### Surface energy and mean nearest-neighbour distance in films that contain zinc

The table below lists the surface energy and mean nearest-neighbour distance of 19 films that contain zinc, all calculated with MACE-MPA-0 in MACE 0.3.16.

```
crystal            crystal structure    film  surface energy (J/m²)  mean nearest-neighbour distance (Å)
CdZnS2(110)                    I-42d   6.0 Å                  0.413                                 2.36
Zn2CdO3(110)                  I4/mmm   9.0 Å                  0.380                                 2.15
ZnCdHgTe3(010)                    Cm   4.6 Å                  0.118                                 2.68
K4ZnSeC(11-20)                   R3m  11.1 Å                  0.182                                 2.61
ZnBi(010)                       Pbca   4.1 Å                  0.223                                 2.72
ZnTe(10-10)                   P6_422   9.9 Å                  0.213                                 2.65
Mg3ZnO4(11-20)                  R-3m   6.0 Å                  1.826                                 2.02
TaZn2N3(100)                  Cmc2_1   4.9 Å                  0.975                                 1.94
ZnS2(001)                       Pa-3   9.0 Å                  0.213                                 2.21
ZnHgSe2(100)                  Pna2_1   3.6 Å                  0.142                                 2.48
ZnCd3O4(010)                    C2/m   4.9 Å                  1.126                                 2.16
Li2ZnSi3(11-20)                 P3m1   4.1 Å                  0.695                                 2.47
ZnSnO3(001)                     C2/m   5.9 Å                  0.658                                 1.96
ZnO(001)                   rock salt   4.3 Å                  0.648                                 2.17
MgZn2O3(11-20)                  P3m1   9.8 Å                  1.070                                 1.95
MgZnO2(11-20)                   P3m1   6.6 Å                  1.130                                 1.93
ZnS(110)                 zinc blende   3.8 Å                  0.330                                 2.27
ZnCdO2(110)                   P4/mmm   6.9 Å                  0.403                                 2.20
MgZn2Cd3O6(10-10)               P31m  10.1 Å                  0.577                                 2.02
```

As a rule of thumb, the surface energy runs against the mean nearest-neighbour distance here. A crystal whose mean nearest-neighbour distance is larger mostly has a surface energy that is lower. Compare Li2ZnSi3(11-20) and Zn2CdO3(110): the mean nearest-neighbour distance is larger for Li2ZnSi3(11-20) (2.47 Å, against 2.15 Å), while the surface energy is higher (0.695 J/m², against 0.380 J/m²). The highest surface energy belongs to Mg3ZnO4(11-20) (1.826 J/m²), while ZnCdHgTe3(010) has the lowest (0.118 J/m²). On average, the surface energy is 1.151 J/m² for the 4 crystals that contain magnesium and 0.448 J/m² for the remaining ones. Although Zn2CdO3(110) and ZnCd3O4(010) share almost the same mean nearest-neighbour distance, 2.15 Å and 2.16 Å, the surface energy of Zn2CdO3(110) is 0.380 J/m² and that of ZnCd3O4(010) is 1.126 J/m².